# Work function, density of states near the Fermi level, surface energy and mean nearest-neighbour distance in a set of films that contain hafnium

For 21 films that contain hafnium, the table lists the work function, density of states near the Fermi level, surface energy and mean nearest-neighbour distance as computed with PBE. I ran all calculations in the unnamed plane-wave code.

```
crystal	crystal structure	film	work function (eV)	DOS within 0.2 eV of the Fermi level (states/eV per atom)	surface energy (J/m²)	mean nearest-neighbour distance (Å)
HfVN2(11-20)	P-6m2	5.9 Å	3.741	0.737	1.972	1.9979
HfWO4(010)	Cmmm	14.0 Å	3.467	0.688	0.733	2.0110
HfTi3CN3(11-20)	R3m	4.6 Å	3.400	0.435	2.950	2.0688
HfNb2VC4(11-20)	R3m	6.3 Å	3.829	0.456	3.021	2.0703
HfVWC3(11-20)	P3m1	4.7 Å	4.055	0.552	2.950	2.0832
Sr2HfRuO6(100)	I4/m	11.4 Å	4.219	0.211	1.133	2.0870
HfTi5N6(100)	C2/m	12.9 Å	2.903	0.444	1.525	2.0930
Zr2Hf2N3(11-20)	R3m	6.4 Å	3.385	0.632	2.251	2.1210
Hf2TiWC4(010)	C2/m	4.8 Å	3.813	0.492	3.300	2.1383
Hf3TiC2N2(110)	P4mm	4.5 Å	2.684	0.345	1.609	2.1544
ZrHf3N4(100)	Imm2	7.9 Å	3.928	0.575	2.461	2.1697
ZrHfCN(11-20)	R3m	8.2 Å	3.149	0.275	3.013	2.2019
ZrHf5N6(10-10)	P-62m	14.2 Å	3.983	0.455	2.518	2.2135
ZrHfN2(001)	Pmmn	16.5 Å	3.432	0.338	2.008	2.2594
HfVSi4(010)	Amm2	3.6 Å	4.525	1.242	1.903	2.4531
Hf2InC(10-10)	P6_3/mmc	14.4 Å	3.670	0.491	2.352	2.4608
HfTiSi4(001)	C2/m	21.7 Å	4.222	0.220	1.477	2.5152
Hf3CoPd2Ge3(010)	Amm2	11.8 Å	3.668	0.516	1.933	2.5952
ZrHfSi2(100)	P2_1/m	15.9 Å	3.557	0.462	1.814	2.6127
HfNbAl6(010)	C2/m	7.8 Å	4.186	0.595	1.870	2.6909
HfAl(11-20)	WC type	6.1 Å	3.320	0.559	1.399	2.8440
```

I find the highest density of states near the Fermi level for HfVSi4(010) and the lowest for Sr2HfRuO6(100), at 1.242 states/eV per atom and 0.211 states/eV per atom respectively. Within this table, the work function and the density of states near the Fermi level appear to be unrelated. I find a mean density of states near the Fermi level of 0.747 states/eV per atom for the 4 crystals that contain vanadium, and of 0.455 states/eV per atom for all others.